# Computed volume per atom and maximum zone-centre phonon frequency without LO shift across crystals of two elements

Below are 9 crystals of two elements with their volume per atom and maximum zone-centre phonon frequency without LO shift, as calculated in UPET with PET-OMAD-S.

| crystal | structure | volume per atom (Å³) | max. phonon at Γ, no LO shift (cm⁻¹) |
|---|---|---|---|
| PtH4 | I4_1md | 7.9 | 2253.7 |
| TaC | P6_3mc | 13.8 | 681.9 |
| VSi | rock salt | 14.1 | 436.1 |
| NbPt | R-3m | 16.1 | 171.5 |
| Ta3Mo | P4/mmm | 17.0 | 204.7 |
| Ag5Sn | R32 | 17.5 | 160.1 |
| Zr2Ni | I4/mcm | 17.7 | 227.6 |
| SiGe7 | Amm2 | 22.4 | 374.5 |
| CsNa2 | P6_3/mmc | 53.8 | 119.6 |

- There is a rough trend that the maximum zone-centre phonon frequency without LO shift is lower where the volume per atom is larger.
- SiGe7 and NbPt go the other way. Although the volume per atom of SiGe7 (22.4 Å³) is larger than that of NbPt (16.1 Å³), the maximum zone-centre phonon frequency without LO shift of SiGe7 (374.5 cm⁻¹) is higher than that of NbPt (171.5 cm⁻¹).
- CsNa2 comes out with the largest volume per atom, at 53.8 Å³, while PtH4 has the smallest volume per atom, at 7.9 Å³.